The mean nearest-neighbour distance and maximum zone-centre phonon frequency without LO shift below were calculated for 10 crystals of two elements with MS2, using GPAW 26.7.0.

| crystal | structure | mean nearest-neighbour distance (Å) | max. phonon at Γ, no LO shift (cm⁻¹) |
|---|---|---|---|
| TlI | CsCl type | 3.6244 | 28 |
| TlBr | CsCl type | 3.4245 | 36 |
| TlCl | CsCl type | 3.2907 | 51 |
| RbCl | P6_3/mmc | 3.2401 | 130 |
| RbH | P6_3/mmc | 2.9024 | 542 |
| NbMo | CsCl type | 2.7767 | 259 |
| TaMo | CsCl type | 2.7705 | 232 |
| WMo | CsCl type | 2.7225 | 192 |
| AlAs | wurtzite | 2.4596 | 373 |
| ZnO | zinc blende | 1.9763 | 386 |

- A higher maximum zone-centre phonon frequency without LO shift tends to go with a smaller mean nearest-neighbour distance.
- Against this tendency, the maximum zone-centre phonon frequency without LO shift of RbH exceeds that of WMo (542 cm⁻¹ against 192 cm⁻¹), while its mean nearest-neighbour distance is larger: 2.9024 Å against 2.7225 Å.
- The 3 crystals that contain thallium have a mean maximum zone-centre phonon frequency without LO shift of 38 cm⁻¹. The others average 302 cm⁻¹.